For 8 crystals of space group Pmm2, the density of states near the Fermi level, maximum atomic spin moment and degree of spin polarisation near the Fermi level were computed with FLEUR MaX-R8.1 using LDA (VWN). The values are collected in the table below. Relaxation of the crystal structures had been carried out with PBEsol before the present calculations. Only the mean atomic mass is independent of the calculations. It is obtained from the formula of each crystal.

| crystal | mean atomic mass (u) | DOS within 0.2 eV of the Fermi level (states/eV per atom) | max. spin moment of an atom (μB) | degree of spin polarisation (%) |
|---|---|---|---|---|
| Co2Ni3PdRu2 | 75.3 | 1.7 | 1.204 | 10.35 |
| Mn2Co2Ni3Pd | 63.8 | 1.4 | 3.060 | 25.38 |
| FeCo2Ni | 58.1 | 1.1 | 2.310 | 43.19 |
| FeCo2Pt | 92.2 | 1.0 | 2.669 | 45.37 |
| Fe2Co2Ni3Pd | 64.0 | 0.8 | 2.868 | 54.61 |
| CoCu5AgPt | 85.0 | 0.8 | 1.383 | 59.17 |
| FeCo2Pd | 70.0 | 1.0 | 2.609 | 66.32 |
| MgCrPBr | 46.8 | 0.4 | 3.324 | 99.95 |

Of the crystals listed, Co2Ni3PdRu2 has the highest density of states near the Fermi level, at 1.7 states/eV per atom, and MgCrPBr the lowest, at 0.4 states/eV per atom. Crystals with a higher degree of spin polarisation near the Fermi level tend to have a lower density of states near the Fermi level. A comparison of FeCo2Pd with Fe2Co2Ni3Pd runs the other way. With 66.32 % against 54.61 %, the degree of spin polarisation near the Fermi level of FeCo2Pd is higher, while its density of states near the Fermi level, 1.0 states/eV per atom against 0.8 states/eV per atom, is higher. These results do not settle whether every crystal in the list can be made, and some of them have been described only on paper.